### Selected crystals of space group P6/mmm that contain silicon and their calculated lattice parameter a and formation energy

This table gives calculated values of the lattice parameter a and formation energy for 12 crystals of space group P6/mmm that contain silicon. The calculations used PET-OMat-S and were carried out in UPET.

| crystal | a (Å) | formation energy (eV/atom) |
|---|---|---|
| CoSi2 | 4.19 | 0.31 |
| HfFe6Si6 | 4.88 | -0.48 |
| NbSi2 | 4.41 | -0.06 |
| BaHfIr6Si4 | 5.64 | -0.59 |
| Ru6MoSi6 | 5.37 | -0.23 |
| ZrFe6Si6 | 4.90 | -0.50 |
| Ni6MoSi6 | 4.86 | -0.45 |
| TiFe6Si6 | 4.85 | -0.46 |
| SmNi2Si3 | 5.13 | -0.61 |
| BaSi2 | 4.17 | -0.33 |
| BaZrIr6Si4 | 5.64 | -0.63 |
| BaScIr6Si4 | 5.67 | -0.67 |

The table shows a tendency for the lattice parameter a to decrease as the formation energy increases, such that crystals with a higher formation energy mostly have a smaller lattice parameter a. One deviation concerns Ru6MoSi6 and HfFe6Si6. The formation energy is higher for Ru6MoSi6, at -0.23 eV/atom against -0.48 eV/atom, but the lattice parameter a of Ru6MoSi6, 5.37 Å, is larger than that of HfFe6Si6, 4.88 Å. On average, the lattice parameter a is 5.65 Å for the 3 crystals that contain iridium and 4.75 Å for the others.